For 11 crystals of space group Cm I give here the formation energy, volume per atom and density of states near the Fermi level. The values come from my own calculations with PBE+D3(BJ), run in GPAW 26.7.0. Mean atomic masses are taken from the formula of each crystal. They are not calculated results.

```
crystal	formation energy (eV/atom)	volume per atom (Å³)	DOS within 0.2 eV of the Fermi level (states/eV per atom)	mean atomic mass (u)
TaNbO4	-2.27	12.36	0.6	56.3
CuBrCl	-0.50	22.86	0.7	59.6
NbWN2Cl2	-0.57	15.02	0.3	62.6
Y2C2IBr	-1.19	22.46	0.3	68.1
WSnS4	-0.44	20.03	0.3	71.8
ZrSnSe2S2	-0.92	23.75	0.2	72.0
LaYC2I2	-1.09	25.72	0.3	84.3
Re2SeS3	-0.42	17.83	0.3	91.3
ReMoSe4	-0.41	19.48	0.4	99.7
ReWSnSe6	-0.21	21.33	0.3	107.0
Pt3Se5S	-0.38	19.39	0.2	112.5
```

Knowing the volume per atom of a crystal in this table tells little about its density of states near the Fermi level. The largest volume per atom in the table belongs to LaYC2I2 (25.72 Å³), the smallest to TaNbO4 (12.36 Å³).